# A computational survey of volume per atom and density in crystals with the hcp structure

The following table summarizes calculated volume per atom and density for 9 crystals with the hcp structure. The calculations employed RPBE as implemented in VASP 6.6.1.

```
crystal	volume per atom (Å³)	density (g/cm³)
Se	23.07	5.68
V	14.23	5.95
Zr	23.96	6.32
Zn	15.93	6.82
Nb	18.95	8.14
Ag	18.63	9.62
Mo	16.38	9.73
Ta	19.06	15.77
Ir	14.76	21.62
```

For the crystals listed, the density shows no evident dependence on the volume per atom. Dividing the mean atomic mass, in u, by the volume per atom, in Å³, and multiplying by 1.6605 gives the density in g/cm³. The highest density in the table, 21.62 g/cm³, belongs to Ir, and the lowest, 5.68 g/cm³, to Se.